## Computed mean nearest-neighbour distances for crystals that contain tungsten

For 19 crystals that contain tungsten, the table gives the mean nearest-neighbour distances as calculated with PBEsol in the unnamed code. The mean atomic mass is not computed but derived from the chemical formula.

| crystal | structure | mean atomic mass (u) | mean nearest-neighbour distance (Å) |
|---|---|---|---|
| Ir3WO8 | Immm | 74.04 | 1.96 |
| VWC2 | P-4m2 | 64.70 | 1.97 |
| Li2TiWO6 | P4/m | 34.16 | 1.98 |
| WSnO4 | I4_1md | 61.09 | 1.98 |
| HfTaW2O8 | P2/m | 71.26 | 2.00 |
| Li2HfWO6 | P4/m | 47.22 | 2.01 |
| Na3W4O12 | Im-3m | 52.44 | 2.05 |
| VWCN | R3m | 65.20 | 2.05 |
| W2N | P-31m | 127.23 | 2.06 |
| TiW2N3 | P-6m2 | 76.26 | 2.15 |
| TiTaWC3 | P3m1 | 74.78 | 2.17 |
| WMoC2 | Pmc2_1 | 75.95 | 2.18 |
| Cu8W | I4/mmm | 76.91 | 2.46 |
| BaWSe4 | I4_1/a | 106.18 | 2.48 |
| NaW2S4 | P2/m | 74.13 | 2.48 |
| WMoSi3Ge | Amm2 | 72.78 | 2.60 |
| W5Si6Ge4 | Cm | 91.88 | 2.61 |
| MgW | Cmmm | 104.07 | 2.69 |
| TiAlWMo | P4mm | 88.66 | 2.70 |

- Among these crystals, TiAlWMo has the largest mean nearest-neighbour distance, at 2.70 Å, and Ir3WO8 the smallest mean nearest-neighbour distance, at 1.96 Å.
- In general, the mean nearest-neighbour distance is larger for crystals whose mean atomic mass is higher.
- One exception is W2N, whose mean atomic mass (127.23 u) is higher than that of WMoSi3Ge (72.78 u) while its mean nearest-neighbour distance (2.06 Å) is smaller than that of WMoSi3Ge (2.60 Å).
- Ir3WO8 and WMoSi3Ge have nearly the same mean atomic mass (74.04 u and 72.78 u) but clearly different values of mean nearest-neighbour distance (1.96 Å and 2.60 Å).